Computed distance to the site's neighbours and density of states near the Fermi level of selected point defects in crystals that contain aluminium

For each of 9 point defects in crystals that contain aluminium, the table lists the distance to the site's neighbours and density of states near the Fermi level. These are computed values, obtained with PBE as implemented in Quantum ESPRESSO 7.5.

```
crystal    crystal structure                      defect  mean distance to neighbours (Å)  DOS within 0.4 eV of the Fermi level (states/eV per atom)
AlCu3                   Pmmn                    12.5% Zn                           2.6072                                                      0.317
Ta3AlC2             P6_3/mmc                     16.7% W                           2.1917                                                      0.320
Al6Ni5Rh              P4/mmm                    16.7% Si                           2.4214                                                      0.379
Al2Pt           antifluorite  Pb-doped, cell of 24 atoms                           2.7146                                                      0.388
AlCo               CsCl type                    6.25% Ru                           2.5058                                                      0.398
AlRh               CsCl type                      25% Pt                           2.6205                                                      0.453
NbAlMoC                P-6m2                      25% Cd                           3.0946                                                      0.542
Ti2Al3Ru3              P-4m2  Pt-doped, cell of 32 atoms                           2.8084                                                      0.638
VAl                   P4/mmm                    6.25% Ga                           2.7258                                                      0.761
```

No crystal in the table exceeds the distance to the site's neighbours of NbAlMoC with 25% Cd, which is 3.0946 Å, and none falls below that of Ta3AlC2 with 16.7% W, which is 2.1917 Å. There is a tendency for the density of states near the Fermi level to be higher when the distance to the site's neighbours is larger. Compare AlCu3 with 12.5% Zn with Al6Ni5Rh with 16.7% Si. The distance to the site's neighbours of AlCu3 with 12.5% Zn is larger (2.6072 Å against 2.4214 Å), while its density of states near the Fermi level is lower (0.317 states/eV per atom against 0.379 states/eV per atom), contrary to the tendency. The distance to the site's neighbours hardly differs between Pb-doped Al2Pt (2.7146 Å) and VAl with 6.25% Ga (2.7258 Å), while the density of states near the Fermi level does: 0.388 states/eV per atom for Pb-doped Al2Pt, 0.761 states/eV per atom for VAl with 6.25% Ga.